This memo collects calculated minimum direct gap and effective electron mass for 13 crystals of space group R3m. The calculations were run with r2SCAN in the unnamed plane-wave code. The crystal structures had been relaxed with PBEsol before these calculations were run. The mean atomic mass column follows from the chemical formula and does not depend on the calculations.

<table>
<tr><th>crystal</th><th>minimum direct gap (eV)</th><th>electron mass (mₑ)</th><th>mean atomic mass (u)</th></tr>
<tr><td>Hf2CoCuGe2</td><td>1.2</td><td>0.5</td><td>104.12</td></tr>
<tr><td>Ca2ClF3</td><td>6.7</td><td>0.6</td><td>28.77</td></tr>
<tr><td>Sc2GaIn2N5</td><td>1.9</td><td>0.4</td><td>45.93</td></tr>
<tr><td>AlGa4P5</td><td>2.2</td><td>0.4</td><td>46.07</td></tr>
<tr><td>Mg5Se2S3</td><td>3.5</td><td>0.3</td><td>37.56</td></tr>
<tr><td>Sr2ClF3</td><td>6.6</td><td>0.5</td><td>44.61</td></tr>
<tr><td>LuYO2F2</td><td>5.6</td><td>1.4</td><td>55.65</td></tr>
<tr><td>Ti3CO8</td><td>3.2</td><td>1.3</td><td>23.63</td></tr>
<tr><td>Ba2ClF3</td><td>6.7</td><td>0.5</td><td>61.18</td></tr>
<tr><td>GaIn6P7</td><td>0.9</td><td>0.1</td><td>69.68</td></tr>
<tr><td>GaInCdO4</td><td>1.2</td><td>0.2</td><td>51.56</td></tr>
<tr><td>SiGe</td><td>1.0</td><td>0.3</td><td>50.36</td></tr>
<tr><td>ZrHf2N4</td><td>1.3</td><td>0.3</td><td>72.03</td></tr>
</table>

- The minimum direct gap and the effective electron mass mostly move in the same direction. A crystal with a larger minimum direct gap usually also has a larger effective electron mass.
- Comparing Mg5Se2S3 with Hf2CoCuGe2 shows an exception. The minimum direct gap of Mg5Se2S3 is larger (3.5 eV against 1.2 eV), while its effective electron mass is smaller (0.3 mₑ against 0.5 mₑ).
- In the comparison of Sr2ClF3 with Ti3CO8, the tendency is broken as well. The minimum direct gap is 6.6 eV for Sr2ClF3 and 3.2 eV for Ti3CO8, so Sr2ClF3 has the larger minimum direct gap. The effective electron mass of Sr2ClF3 is still smaller, with 0.5 mₑ against 1.3 mₑ.
- The effective electron mass ranges from 0.1 mₑ for GaIn6P7 to 1.4 mₑ for LuYO2F2.